# Comparison of crystals that contain aluminium by density of states near the Fermi level and mean nearest-neighbour distance

Runs with PBEsol in Quantum ESPRESSO give the density of states near the Fermi level and mean nearest-neighbour distance of 19 crystals that contain aluminium shown below.

| crystal | structure | DOS within 0.2 eV of the Fermi level (states/eV per atom) | mean nearest-neighbour distance (Å) |
|---|---|---|---|
| Ti2AlCo | P4/mmm | 1.21 | 2.66 |
| AlCoCu | half-Heusler | 0.85 | 2.37 |
| Mn6AlAuC2 | P4/mmm | 0.70 | 2.06 |
| TiAlW2 | P4/mmm | 0.68 | 2.66 |
| TaAlCoRu | P4mm | 0.56 | 2.59 |
| AlGaW4C2 | P-6m2 | 0.55 | 2.27 |
| ZnAlCo | half-Heusler | 0.54 | 2.41 |
| TiTaAl3Co | Amm2 | 0.44 | 2.62 |
| Al2In | CdI2 type | 0.42 | 2.90 |
| Nb2AlC | P6_3/mmc | 0.40 | 2.34 |
| Li6AlCu | P-6m2 | 0.38 | 2.73 |
| Al3NiCuRu | P4mm | 0.38 | 2.52 |
| Al3Ag | C2/m | 0.32 | 2.75 |
| ZnAl4Cu | I422 | 0.28 | 2.55 |
| La2VAlO6 | P4/mmm | 0.21 | 2.05 |
| AlP | P6_3/mmc | 0.16 | 2.35 |
| TaNbAl6 | P4/mmm | 0.13 | 2.70 |
| CaAlAs | P3m1 | 0.11 | 2.68 |
| BeAlB | half-Heusler | 0.04 | 2.14 |

The density of states near the Fermi level ranges from 0.04 states/eV per atom for BeAlB to 1.21 states/eV per atom for Ti2AlCo. No clear trend links mean nearest-neighbour distance to density of states near the Fermi level in this table. Compare Ti2AlCo and CaAlAs. Their mean nearest-neighbour distances nearly match at 2.66 Å and 2.68 Å, while their densities of states near the Fermi level stand clearly apart at 1.21 states/eV per atom and 0.11 states/eV per atom.